Computed surface energy and mean nearest-neighbour distance for a set of films that contain phosphorus

The table below lists the surface energy and mean nearest-neighbour distance of 8 films that contain phosphorus. All values were calculated with MACE-MPA-0 in MACE 0.3.16.

| crystal | crystal structure | film | surface energy (J/m²) | mean nearest-neighbour distance (Å) |
|---|---|---|---|---|
| AlIn4As2P3(010) | Cm | 6.2 Å | 0.563 | 2.4954 |
| SrMn2P2(11-20) | P-3m1 | 3.8 Å | 1.034 | 2.4192 |
| Al3As2P(010) | Imm2 | 12.0 Å | 0.630 | 2.3936 |
| FeMoP(010) | Pnma | 3.6 Å | 2.490 | 2.3848 |
| NiP2(001) | Pa-3 | 8.1 Å | 0.896 | 2.2064 |
| InBP2(11-20) | P3m1 | 7.3 Å | 0.013 | 2.0886 |
| Al3PN2(110) | Cmc2_1 | 10.1 Å | 1.205 | 1.9634 |
| B2PN(11-20) | P3m1 | 5.8 Å | 0.117 | 1.5686 |

If the mean nearest-neighbour distance and the surface energy of the crystals are compared, no clear pattern is found. For FeMoP(010), the surface energy is highest in the table, at 2.490 J/m². For InBP2(11-20), it is lowest, at 0.013 J/m². Clearly different values of surface energy are obtained for Al3As2P(010) (0.630 J/m²) and FeMoP(010) (2.490 J/m²), even though their mean nearest-neighbour distance is nearly the same (2.3936 Å and 2.3848 Å).